Formation energy, bulk modulus and longitudinal speed of sound of crystals that contain germanium

The table below lists the formation energy, bulk modulus and longitudinal speed of sound of 12 crystals that contain germanium. All values were calculated with SevenNet-l3i5 in SevenNet.

```
crystal                formation energy (eV/atom)  bulk modulus (GPa)  longitudinal speed of sound (km/s)
GeSnTe2 (P4/mmm)                           −0.169                45.8                               3.673
GeSn (wurtzite)                             0.009                55.8                               3.781
SrMgGe (half-Heusler)                      −0.436                39.2                               4.110
Mg4GeSn (P4/mmm)                           −0.217                45.7                               4.488
Hf3Co3SiGe2 (P-6)                          −0.705               165.5                               4.707
V6NiGe (Pm-3)                              −0.243               182.1                               5.896
Sc2NiGeN4 (P-6m2)                          −0.589               136.8                               5.952
TiNiGe (half-Heusler)                      −0.711               170.5                               6.011
W2MoSi4Ge2 (Imm2)                          −0.261               217.9                               6.069
Mg2TiGeO6 (C2/m)                           −2.414               154.6                               7.061
ZrHfSiGeO8 (I-4m2)                         −2.837               202.3                               7.310
Mg2TiGeO6 (R3)                             −2.516               164.9                               7.976
```

When the crystals are compared in pairs, the one with the higher bulk modulus usually also has the higher longitudinal speed of sound. An exception to this tendency is formed by V6NiGe and Mg2TiGeO6 (C2/m). The bulk modulus of V6NiGe is higher (182.1 GPa against 154.6 GPa), yet its longitudinal speed of sound (5.896 km/s) is lower than that of Mg2TiGeO6 (C2/m) (7.061 km/s). Hf3Co3SiGe2 and Mg2TiGeO6 (R3) have nearly the same bulk modulus, 165.5 GPa and 164.9 GPa, but clearly different values of longitudinal speed of sound: 4.707 km/s for Hf3Co3SiGe2 and 7.976 km/s for Mg2TiGeO6 (R3).